We calculated electron affinity and minimum direct gap for 13 films with (110) faces with PBEsol. Quantum ESPRESSO was used for all runs. The results are listed below.

```
crystal        crystal structure                     film  electron affinity (eV)  minimum direct gap (eV)
Mg2Si(110)          antifluorite                   11.2 Å                     3.7                    0.426
In2SbAs(110)                   –   9 Å, Sb at the surface                     3.9                    0.603
GeO2(110)                 C222_1                   13.2 Å                     6.3                    0.689
Sc3Al2N5(110)             I4/mmm                    8.7 Å                     2.8                    0.845
Si(110)                  diamond         11.5 Å, H-capped                     3.8                    0.855
Al2SbAs(110)                   –   9 Å, As at the surface                     4.3                    0.925
Cu5Cl3F2(110)                  –    9 Å, F at the surface                     4.1                    1.204
SnO2(110)                 rutile                    6.8 Å                     6.6                    1.224
B3AsP2(110)                    –  10 Å, As at the surface                     4.8                    1.549
In2AsP(110)                I-42d                    4.2 Å                     3.6                    1.697
Ga3AsP2(110)              Cmc2_1                    7.6 Å                     3.8                    1.872
V2Zn2O7(110)                C2/m                    5.0 Å                     5.2                    2.469
Mg3ClF5(110)                   –  10 Å, Cl at the surface                     3.7                    2.757
```

Mg3ClF5(110) has the largest minimum direct gap in the table, at 2.757 eV. Mg2Si(110) has the smallest, at 0.426 eV. No clear link between the electron affinity and the minimum direct gap is seen here.